The volumes per atom of crystals that contain selenium

The table below lists the volumes per atom of 11 crystals that contain selenium, as calculated with PBEsol in VASP. The column for mean atomic mass is included for comparison. It is fixed by the formula rather than obtained from the calculations.

| crystal | structure | mean atomic mass (u) | volume per atom (Å³) |
|---|---|---|---|
| Hg5TeSe2S2 | R3m | 135.26 | 28.651 |
| ZnAu2SiSe4 | I-4 | 100.41 | 23.328 |
| Zn3Hg3Se5S | P3m1 | 102.07 | 25.035 |
| HgPb3Se4 | P-43m | 142.26 | 36.370 |
| TlNi2Se2 | I4/mmm | 95.94 | 19.077 |
| Be3HgSe2S2 | P3m1 | 56.21 | 18.034 |
| GeBi2Te2Se2 | Imm2 | 129.10 | 30.332 |
| PdPtTe2Se2 | P3m1 | 119.11 | 21.643 |
| MnBeSe2 | P-4m2 | 55.47 | 20.459 |
| Mg4CdSe2S3 | R3m | 46.38 | 24.382 |
| Cd4SeS3 | R-3m | 78.10 | 20.426 |

Crystals with a higher mean atomic mass mostly have a larger volume per atom as well. The tendency has exceptions. One is TlNi2Se2, which has a higher mean atomic mass than Mg4CdSe2S3 (95.94 u against 46.38 u) but a volume per atom of 19.077 Å³, smaller than the 24.382 Å³ of Mg4CdSe2S3.